# Calculated volume per atom, band gap and lattice parameter c for crystals of space group P-31m that contain oxygen

This table covers 10 crystals of space group P-31m that contain oxygen. The columns give volume per atom, band gap and lattice parameter c, calculated with LDA using CP2K 2026.2.

```
crystal  volume per atom (Å³)  band gap (eV)   c (Å)
NiSb2O6                  11.1            0.2  4.2622
NiAs2O6                   9.4            0.8  4.3008
NiP2O6                    8.2            1.0  4.2749
Sn6O                     23.1            0.0  5.2397
Si6O                     13.4            0.0  4.3363
PbSb2O6                  14.3            1.6  5.2022
CaAs2O6                  11.3            3.6  5.0142
HgAs2O6                  11.3            0.7  4.9308
PbAs2O6                  12.3            2.1  5.3640
CdAs2O6                  10.9            2.1  4.8244
```

Where the lattice parameter c is larger, the volume per atom is usually larger too. One exception involves CaAs2O6 and Si6O. Of the two, CaAs2O6 has the larger lattice parameter c, 5.0142 Å to 4.3363 Å. Its volume per atom, at 11.3 Å³, is smaller than the 13.4 Å³ of Si6O. The lattice parameter c hardly separates Sn6O (5.2397 Å) from PbSb2O6 (5.2022 Å). The volume per atom does, at 23.1 Å³ and 14.3 Å³.

Band gaps calculated with LDA are usually smaller than measured ones.